# Computed mean nearest-neighbour distance, density and formation energy of crystals that contain zirconium

The table lists the mean nearest-neighbour distance, density and formation energy of 9 crystals that contain zirconium, all calculated with PBE+D3(BJ) in GPAW. Whether all of these crystals can actually be made is not established by calculations of this kind, and some exist only as theoretical structures.

| crystal | structure | mean nearest-neighbour distance (Å) | density (g/cm³) | formation energy (eV/atom) |
|---|---|---|---|---|
| ZrW3Se5S3 | P3m1 | 2.51 | 7.918 | −0.80 |
| ZrHf2NbSe8 | P-3m1 | 2.65 | 6.974 | −1.19 |
| Zr2VSnSe8 | P-3m1 | 2.65 | 5.871 | −0.90 |
| ZrSn4Se10 | P-3m1 | 2.72 | 5.945 | −0.57 |
| ZrGePb2O6 | Amm2 | 2.01 | 8.146 | −1.97 |
| ZrHf3Se7S | Cm | 2.64 | 6.993 | −1.38 |
| ZrHfAs2Br2 | P2/m | 2.67 | 6.747 | −0.92 |
| ZrSnAs2I2 | P2/m | 2.75 | 5.744 | −0.44 |
| ZrWS4 | P-6m2 | 2.48 | 5.788 | −1.14 |

The formation energy and the mean nearest-neighbour distance broadly go together: crystals whose formation energy is higher mostly have a larger mean nearest-neighbour distance. A departure from this is found for ZrW3Se5S3 and ZrHf2NbSe8. Although the formation energy of ZrW3Se5S3 is higher (−0.80 eV/atom versus −1.19 eV/atom), its mean nearest-neighbour distance is smaller (2.51 Å versus 2.65 Å).